**Table of lattice parameter b, volume per atom and density for crystals of space group P2/m that contain selenium**

The following table covers 19 crystals of space group P2/m that contain selenium. Their lattice parameter b, volume per atom and density are not measured values but results of PBE calculations that I carried out with VASP 6.6.1. The mean atomic mass in the table is not a result of the calculations but follows from the chemical formula.

| crystal | mean atomic mass (u) | b (Å) | volume per atom (Å³) | density (g/cm³) |
|---|---|---|---|---|
| Hg4Te2SeS | 146.1 | 4.14 | 26.027 | 9.32 |
| Ta2NbWSe8 | 105.9 | 3.43 | 21.883 | 8.03 |
| RuMoTe2Se2 | 101.7 | 3.66 | 21.923 | 7.70 |
| SnPb5Se6 | 135.7 | 4.38 | 29.692 | 7.59 |
| ZnCdPb6Se8 | 128.3 | 4.36 | 28.073 | 7.59 |
| ZnHgPb6Se8 | 133.8 | 4.43 | 29.500 | 7.53 |
| MgZnPb6Se8 | 122.8 | 4.24 | 27.447 | 7.43 |
| NbPtTe2Se2 | 116.9 | 3.70 | 26.761 | 7.25 |
| MgSnPb4Se6 | 120.5 | 4.29 | 28.183 | 7.10 |
| ZrHfNb2Se8 | 90.6 | 3.95 | 21.971 | 6.85 |
| NbMoTe2Se2 | 100.3 | 3.46 | 26.169 | 6.37 |
| Ta2Se5 | 108.1 | 5.01 | 28.774 | 6.24 |
| Zn4Te2SeS | 78.5 | 3.85 | 20.941 | 6.22 |
| GaInTeSe | 97.8 | 4.24 | 26.546 | 6.12 |
| GaInSe2 | 85.6 | 4.08 | 23.972 | 5.93 |
| NbSnTe2Se2 | 104.1 | 3.72 | 29.211 | 5.92 |
| Li2ScTaSe4 | 69.5 | 3.68 | 19.494 | 5.92 |
| TaSbSe5 | 99.7 | 4.18 | 38.590 | 4.29 |
| Sc4Se3O3 | 46.5 | 3.39 | 19.245 | 4.01 |

Where one crystal has a larger lattice parameter b than another, its volume per atom is in most cases larger too. The tendency does not hold for GaInTeSe and NbSnTe2Se2. The lattice parameter b is 4.24 Å for GaInTeSe and 3.72 Å for NbSnTe2Se2, so it is larger for GaInTeSe, whereas the volume per atom of GaInTeSe (26.546 Å³) is smaller than that of NbSnTe2Se2 (29.211 Å³). The lattice parameter b is largest for Ta2Se5 and smallest for Sc4Se3O3, with values of 5.01 Å and 3.39 Å. The 5 crystals that contain niobium have a mean lattice parameter b of 3.65 Å, and the others one of 4.14 Å. The lattice parameter b does not separate NbSnTe2Se2 and Li2ScTaSe4 (3.72 Å against 3.68 Å), but the volume per atom does, at 29.211 Å³ and 19.494 Å³.